Minimum optical phonon frequency, maximum zone-centre phonon frequency without LO shift and formation energy of crystals that contain platinum

Here the minimum optical phonon frequency, maximum zone-centre phonon frequency without LO shift and formation energy of 7 crystals that contain platinum are shown. Each value was calculated in MACE 0.3.16, with MACE-MPA-0 as the method.

```
crystal      structure  min. optical phonon at Γ (cm⁻¹)  max. phonon at Γ, no LO shift (cm⁻¹)  formation energy (eV/atom)
PtRu3       Cu3Au type                             95.1                                152.11                       0.080
PtRu2             Immm                            114.3                                177.73                       0.027
Pd2Pt3            C2/m                             92.1                                186.36                      -0.029
ZnPt6Si         P4/mmm                            -68.5                                186.81                      -0.360
Al4Pt             Ccce                            -60.3                                330.31                      -0.387
PdPt3Si4          Amm2                             76.8                                365.51                      -0.584
CoPtIr2Si4          Pm                             72.5                                424.97                      -0.659
```

Sorting by maximum zone-centre phonon frequency without LO shift gives exactly the reverse of the order obtained by sorting by formation energy. Of all crystals in the table, PtRu3 has the highest formation energy, 0.080 eV/atom, while CoPtIr2Si4 has the lowest formation energy, -0.659 eV/atom. In the table of phonon frequencies, a negative value is used to stand for an imaginary frequency. Such a frequency indicates that the structure is not stable in this form.